Films with (110) faces: electron affinity, ionisation energy and band gap

Using GPAW 26.7.0 with HSE06@PBE, the electron affinity, ionisation energy and band gap of 10 films with (110) faces were calculated, and they are listed in the following table. Before these calculations, the structures were relaxed with a different method, PBE.

| crystal | crystal structure | film | electron affinity (eV) | ionisation energy (eV) | band gap (eV) |
|---|---|---|---|---|---|
| LiCl(110) | rock salt | 3.6 Å | 1.6 | 8.1 | 6.524 |
| Na2Te(110) | – | 8 Å, Na at the surface | 2.5 | 5.1 | 2.570 |
| HfSiO4(110) | I4_1/amd | 9.4 Å | 3.0 | 9.2 | 6.171 |
| Pb3SeS2(110) | I4/mmm | 12.2 Å | 3.2 | 4.8 | 1.619 |
| ZnTe(110) | zinc blende | 10.9 Å | 3.3 | 5.7 | 2.398 |
| NaAlAsI(110) | Fmmm | 8.8 Å | 3.5 | 4.7 | 1.257 |
| Ta2O5(110) | Cmmm | 11.1 Å | 3.6 | 7.7 | 4.171 |
| MgCdO2(110) | P4/mmm | 11.5 Å | 3.6 | 5.4 | 1.748 |
| GaAs(110) | zinc blende | 22.4 Å | 4.1 | 5.2 | 1.120 |
| SnSeS(110) | Imma | 8.1 Å | 5.0 | 6.4 | 1.415 |

As a tendency, the band gap increases with the ionisation energy, so crystals with a higher ionisation energy mostly show a larger band gap. Compared with Na2Te(110), SnSeS(110) has a higher ionisation energy (6.4 eV against 5.1 eV) but a smaller band gap (1.415 eV against 2.570 eV), which runs against the trend. The largest band gap belongs to LiCl(110), at 6.524 eV, while GaAs(110) has the smallest, at 1.120 eV.